This table gives calculated values of distance to the site's neighbours and maximum atomic spin moment for 13 nickel-doped crystals. The calculations were done with r2SCAN in the unnamed plane-wave code.

```
crystal,crystal structure,defect,mean distance to neighbours (Å),max. spin moment of an atom (μB)
CdS,wurtzite,"Ni-doped, cell of 36 atoms",2.3063,1.416
GaCuSe2,I-42d,"Ni-doped, cell of 40 atoms",2.3578,1.301
FePt3,P4/mmm,"Ni-doped, cell of 32 atoms",2.6987,3.630
LaAlO3,R-3c,"Ni-doped, cell of 70 atoms",1.9413,0.970
ZnAl2O4,spinel,"Ni-doped, cell of 56 atoms",1.9635,0.957
FeGe2,I4/mcm,"Ni-doped, cell of 24 atoms",2.5427,2.063
PbS,rock salt,"Ni-doped, cell of 32 atoms",2.9282,1.395
ZnS,zinc blende,"Ni-doped, cell of 32 atoms",2.2710,1.351
AlGa3P4,P-43m,"Ni-doped, cell of 32 atoms",2.2672,1.267
GaN,zinc blende,"Ni-doped, cell of 32 atoms",1.9428,1.750
LiTaO3,R3c,"Ni-doped, cell of 40 atoms",1.9007,0.190
MnPd,CsCl type,"Ni-doped, cell of 32 atoms",2.6218,4.271
MgSe,zinc blende,"Ni-doped, cell of 54 atoms",2.4337,1.401
```

In most cases, a crystal whose maximum atomic spin moment is larger also has a larger distance to the site's neighbours. Compared with Ni-doped GaCuSe2, Ni-doped GaN has the larger maximum atomic spin moment (1.750 μB against 1.301 μB), yet its distance to the site's neighbours of 1.9428 Å is smaller than the 2.3578 Å of Ni-doped GaCuSe2. Comparing Ni-doped FeGe2 with Ni-doped PbS gives another counter-example. Of the two, Ni-doped FeGe2 has the larger maximum atomic spin moment, 2.063 μB rather than 1.395 μB, and yet the distance to the site's neighbours of Ni-doped FeGe2, 2.5427 Å, is smaller than the 2.9282 Å found for Ni-doped PbS. Among the crystals in the table, 3 contain oxygen. Their mean distance to the site's neighbours is 1.9352 Å, whereas the mean for the others is 2.4370 Å.